### Band gap and net spin moment per atom of sheets that contain platinum

For 10 sheets that contain platinum, the table gives the band gap and net spin moment per atom as calculated with PBE in VASP 6.6.1.

```json
[
  {"crystal": "MnPtS4", "band gap (eV)": 0.69, "net moment per atom (μB)": 0.5},
  {"crystal": "MnPtSeS3", "band gap (eV)": 0.59, "net moment per atom (μB)": 0.5},
  {"crystal": "MnPtSe2S2", "band gap (eV)": 0.43, "net moment per atom (μB)": 0.5},
  {"crystal": "MnPtSe3S", "band gap (eV)": 0.39, "net moment per atom (μB)": 0.5},
  {"crystal": "MnPtSe4", "band gap (eV)": 0.27, "net moment per atom (μB)": 0.5},
  {"crystal": "VPtSe2S2", "band gap (eV)": 0.00, "net moment per atom (μB)": 0.2},
  {"crystal": "VPt2Se6", "band gap (eV)": 0.00, "net moment per atom (μB)": 0.1},
  {"crystal": "VPt2Te6", "band gap (eV)": 0.00, "net moment per atom (μB)": 0.2},
  {"crystal": "VPt2S6", "band gap (eV)": 0.00, "net moment per atom (μB)": 0.1},
  {"crystal": "PtMoTe4", "band gap (eV)": 0.00, "net moment per atom (μB)": 0.1}
]
```

Crystals with a larger net spin moment per atom mostly have a larger band gap as well. Crystals that contain manganese (5 in the table) average 0.47 eV in band gap, the rest 0.00 eV.